# Minimum direct gap and mean nearest-neighbour distance calculated for films with (001) faces

VASP calculations at the r2SCAN level were carried out for 10 films with (001) faces, and the resulting minimum direct gap and mean nearest-neighbour distance are tabulated below.

```
crystal      crystal structure    film  minimum direct gap (eV)  mean nearest-neighbour distance (Å)
RhAsTe(001)              P2_13  15.4 Å                      0.4                               2.5063
CdO(001)             rock salt  18.8 Å                      1.5                               2.3589
SnO2(001)                Fd-3m   9.0 Å                      1.6                               2.0706
AlGaS3(001)               C2/m  20.3 Å                      2.0                               2.2699
CaSe(001)            rock salt   8.8 Å                      2.7                               2.9342
ScGaO3(001)               Pnma   7.5 Å                      3.4                               1.9654
MgTiO3(001)               C2/m   6.4 Å                      3.5                               1.9081
SiN2(001)                 Pa-3   6.7 Å                      3.8                               1.5980
YAsO4(001)              I4_1/a   5.6 Å                      4.6                               1.7970
ZnF2(001)               rutile   4.7 Å                      4.6                               1.8819
```

Where the mean nearest-neighbour distance is larger, the minimum direct gap is, as a rule, smaller. This tendency is not followed by CaSe(001) and CdO(001). Although CaSe(001) has the larger mean nearest-neighbour distance (2.9342 Å against 2.3589 Å), its minimum direct gap is larger (2.7 eV against 1.5 eV).